For 15 crystals of space group P-43m, we calculate the band gap, density and volume per atom with rev-vdW-DF2, running the calculations in CP2K, and collect the results in the table below. We take the mean atomic mass straight from each formula rather than from the calculations.

```
crystal    band gap (eV)  mean atomic mass (u)  density (g/cm³)  volume per atom (Å³)
Zn3CdTe4            0.83                 102.4            5.447                  31.2
Hg4Se3S             0.00                 133.9            7.492                  29.7
Cd4Se3S             0.47                  89.8            5.199                  28.7
Mg3HgSe4            1.16                  73.7            4.361                  28.1
SiGe4Sn3            0.00                  84.3            5.005                  28.0
Mg3CdSe4            1.70                  62.7            3.736                  27.8
Mg4Se3S             2.35                  45.8            2.894                  26.3
Mg3Cd3As4           0.00                  71.0            4.583                  25.7
LiAuSb              0.00                 108.6            7.891                  22.8
Al4As3P             1.42                  45.5            3.316                  22.8
Zn4Se3S             1.18                  66.3            4.878                  22.6
Zn3CdS4             1.55                  54.6            4.234                  21.4
Al3BN4              3.43                  18.5            3.282                   9.3
InB3N4              3.43                  25.4            5.142                   8.2
AlB3N4              3.70                  14.4            3.396                   7.1
```

- Crystals with a higher mean atomic mass mostly have a smaller band gap.
- The trend does not hold for Zn3CdTe4 and Mg3Cd3As4. The mean atomic mass of Zn3CdTe4 (102.4 u) exceeds that of Mg3Cd3As4 (71.0 u), while the band gap of Zn3CdTe4 (0.83 eV) is larger than the 0.00 eV of Mg3Cd3As4.
- Each step down the group brings a smaller value of the band gap: Zn4Se3S 1.18 eV, Cd4Se3S 0.47 eV, Hg4Se3S 0.00 eV.
- On average, the band gap comes to 3.52 eV for the 3 crystals that contain boron and to 0.89 eV for the rest.